In the following table, 13 crystals of space group P-3m1 are compared by their volume per atom, density and formation energy, as calculated with LDA in SIESTA 5.4.2. Unlike the other columns, the mean atomic mass is derived from the formula rather than from the calculations.

| crystal | volume per atom (Å³) | density (g/cm³) | mean atomic mass (u) | formation energy (eV/atom) |
|---|---|---|---|---|
| NbAl5 | 16.19 | 3.89 | 37.97 | -0.019 |
| Ga4GeTe7 | 25.69 | 6.71 | 103.73 | -0.169 |
| Cd2Sb2Te5 | 29.03 | 7.03 | 122.93 | -0.184 |
| GaCCl | 14.62 | 4.44 | 39.06 | -0.205 |
| GaInTeSe | 29.00 | 5.60 | 97.78 | -0.356 |
| Pd3Si2 | 14.54 | 8.58 | 75.09 | -0.499 |
| InAuI4 | 32.07 | 7.07 | 136.56 | -0.616 |
| InCuI4 | 30.15 | 6.30 | 114.33 | -0.675 |
| InAgI4 | 31.81 | 6.35 | 121.71 | -0.719 |
| Ti3Ta3Al2C4 | 12.49 | 8.74 | 65.70 | -0.824 |
| HfSn2S6 | 21.45 | 5.23 | 67.59 | -0.951 |
| HfSnSe2S2 | 22.76 | 6.31 | 86.54 | -0.957 |
| Sr3SeS2 | 26.94 | 4.17 | 67.66 | -2.399 |

At 32.07 Å³, InAuI4 has the largest volume per atom in the table, and Ti3Ta3Al2C4, at 12.49 Å³, has the smallest. Across the table, the mean atomic mass is usually higher where the volume per atom is larger. The tendency does not hold for NbAl5 and Pd3Si2: NbAl5 has the larger volume per atom of the two, 16.19 Å³ against 14.54 Å³, but its mean atomic mass, 37.97 u, is lower than that of Pd3Si2, 75.09 u.

Whether every one of these crystals can actually be made is not settled by such calculations. Some are known only on paper.